Here are 16 crystals that contain tin with their effective hole masses. These values come from r2SCAN calculations run in VASP 6.6.1. The crystal structures were relaxed beforehand with PBE, not with the method used for these values. Unlike the other columns, the mean atomic mass is simply worked out from the formula.

```
crystal         structure  mean atomic mass (u)  hole mass (mₑ)
Si6SnC7               R3m                    27           0.603
TiSi2SnO8            Pmmm                    29           1.640
Si2GeSnO8            Immm                    31           1.387
CaSc2SnO6              R3                    34           2.960
HfSi2SnO8              Cm                    40           4.180
HfSi2SnO8           I-4m2                    40           2.342
HfTi2SnO8            P3m1                    43           1.624
ZrTiSn2O6            P4mm                    47           0.546
GeSnO3               Amm2                    48           1.642
In2GeSnO7              Cm                    48           2.093
Hf4TiSiGeSnO16       Pmmm                    52           1.867
Ba2TiSnO6          P4/mmm                    54           1.329
Sr2HfSnO6          P4/mmm                    57           1.408
MgSn4O5               R3m                    58           3.543
Ba2ZrSnO6          P4/mmm                    58           1.311
SnC                P6_3mc                    65           0.214
```

The effective hole mass ranges from 0.214 mₑ for SnC up to 4.180 mₑ for HfSi2SnO8 (Cm). In this table I can't see any clear relation between mean atomic mass and effective hole mass.